Listed below are 8 crystals of space group I4/mmm that contain mercury. For each, the band gap, lattice parameter c and elastic constant C11 were calculated with PBEsol, using Quantum ESPRESSO. Measured band gaps are usually larger than those calculated with PBEsol.

| crystal | band gap (eV) | c (Å) | C11 (GPa) |
|---|---|---|---|
| Ba2Hg | 0.0 | 14.83 | 36.6 |
| Cs2HgO2 | 2.2 | 14.34 | 29.4 |
| Sr2Hg | 0.0 | 14.05 | 45.7 |
| K2HgO2 | 2.1 | 13.86 | 44.8 |
| Mg2HgO3 | 0.0 | 13.62 | 243.1 |
| Sr2HgN2 | 0.2 | 13.44 | 118.2 |
| Na2HgO2 | 1.8 | 13.30 | 75.6 |
| Hf2Hg | 0.0 | 11.59 | 188.6 |

The highest elastic constant C11 in the table belongs to Mg2HgO3, at 243.1 GPa. The lowest belongs to Cs2HgO2, at 29.4 GPa. Crystals with a larger lattice parameter c mostly have a lower elastic constant C11. This is a tendency, and exceptions occur. Mg2HgO3 and Na2HgO2 form an exception. The lattice parameter c of Mg2HgO3 is 13.62 Å, against 13.30 Å for Na2HgO2. The elastic constant C11 of Mg2HgO3 is 243.1 GPa, which is higher than the 75.6 GPa of Na2HgO2.